Computed formation energy and mean nearest-neighbour distance for crystals that contain tantalum

The table lists formation energy and mean nearest-neighbour distance for 9 crystals that contain tantalum. All values were calculated with PBE in VASP.

```
crystal      structure  formation energy (eV/atom)  mean nearest-neighbour distance (Å)
Ta6GaSn          P-6m2                        0.05                                2.876
TaNb5Al4Mo6         C2                       −0.23                                2.605
Ta4PBr            P4mm                       −0.26                                2.734
HfTaC2          P6_3mc                       −0.32                                2.068
TaW3N4            Amm2                       −0.35                                2.205
TiTa5Ru6          P2/m                       −0.42                                2.655
KTaFeBiO6         P4mm                       −1.59                                2.079
TaAsO4            Pnna                       −2.13                                1.876
HfTa3O8           C2/m                       −2.77                                2.044
```

The mean nearest-neighbour distance ranges from 1.876 Å for TaAsO4 to 2.876 Å for Ta6GaSn. A higher formation energy goes with a larger mean nearest-neighbour distance in most cases here. This does not hold for HfTaC2 and TiTa5Ru6. HfTaC2 has the higher formation energy of the two, −0.32 eV/atom against −0.42 eV/atom. Its mean nearest-neighbour distance of 2.068 Å is smaller than the 2.655 Å of TiTa5Ru6.